# Results for crystals that contain gallium: shear modulus and maximum zone-centre phonon frequency without LO shift

For 12 crystals that contain gallium, the shear modulus and maximum zone-centre phonon frequency without LO shift were calculated with SevenNet-l3i5 using SevenNet. The results are collected in the following table.

```
crystal      structure  shear modulus (GPa)  max. phonon at Γ, no LO shift (cm⁻¹)
AlGa3In2Sb6         Cm                15.80                                267.58
Al2GaInSe6          R3                10.70                                268.78
Ti6GaAs          P-6m2                23.62                                270.21
AlGa4N5           R-3m               102.12                                771.27
TaGaC2          P6_3mc                59.15                                815.24
Al2Ga3InP6          Pm                38.79                                400.56
SrZn2Ga2        P4/nmm                15.63                                186.10
GaCoCuSb        Pmc2_1                18.37                                215.46
MgScGaO4           R3m                62.86                                629.13
MgGa6Co6        P6/mmm                52.39                                309.42
GaAlAs2          P-4m2                29.52                                333.06
Mg3ScGaO6          R3m                57.16                                648.24
```

Among the entries, TaGaC2 has the highest maximum zone-centre phonon frequency without LO shift, at 815.24 cm⁻¹, and SrZn2Ga2 has the lowest maximum zone-centre phonon frequency without LO shift, at 186.10 cm⁻¹. Ordering the crystals by maximum zone-centre phonon frequency without LO shift shows that the shear modulus mostly follows. Those with a higher maximum zone-centre phonon frequency without LO shift usually have a higher shear modulus. A counterexample is provided by Al2GaInSe6 and GaCoCuSb. The former has the higher maximum zone-centre phonon frequency without LO shift, 268.78 cm⁻¹ as opposed to 215.46 cm⁻¹, but the lower shear modulus, 10.70 GPa as opposed to 18.37 GPa.